For 6 point defects in crystals that contain oxygen, the maximum gap near the Fermi level and maximum atomic spin moment were calculated with LDA, using CP2K, and are listed below. Structural relaxation was done in advance, with rev-vdW-DF2.

```json
[
  {"crystal": "MnH2O2", "crystal structure": "C2/m", "defect": "H vacancy, cell of 29 atoms", "max. gap near the Fermi level (eV)": 0.7, "max. spin moment of an atom (μB)": 4.79},
  {"crystal": "CrBrO", "crystal structure": "Pmmn", "defect": "Br vacancy, cell of 23 atoms", "max. gap near the Fermi level (eV)": 0.2, "max. spin moment of an atom (μB)": 3.49},
  {"crystal": "NiH2O2", "crystal structure": "P-3m1", "defect": "5.56% N, +0.75% biaxial strain in the (0001) plane", "max. gap near the Fermi level (eV)": 0.4, "max. spin moment of an atom (μB)": 1.57},
  {"crystal": "SiGeO4", "crystal structure": "P-4m2", "defect": "Si vacancy, cell of 23 atoms", "max. gap near the Fermi level (eV)": 1.0, "max. spin moment of an atom (μB)": 0.96},
  {"crystal": "CrInCl2O2", "crystal structure": "Pmm2", "defect": "Zn-doped, cell of 24 atoms", "max. gap near the Fermi level (eV)": 0.9, "max. spin moment of an atom (μB)": 2.84},
  {"crystal": "PbHClO", "crystal structure": "Pnma", "defect": "Sb-doped, cell of 32 atoms", "max. gap near the Fermi level (eV)": 2.1, "max. spin moment of an atom (μB)": 0.80}
]
```

- Sb-doped PbHClO shows the largest maximum gap near the Fermi level in the table, 2.1 eV. The smallest maximum gap near the Fermi level, 0.2 eV, belongs to the Br vacancy in CrBrO.
- In most cases, a larger maximum gap near the Fermi level goes with a smaller maximum atomic spin moment.
- Compared with the Br vacancy in CrBrO, the H vacancy in MnH2O2 has a larger maximum gap near the Fermi level (0.7 eV against 0.2 eV) but a maximum atomic spin moment that is larger (4.79 μB against 3.49 μB). This pair runs against the tendency.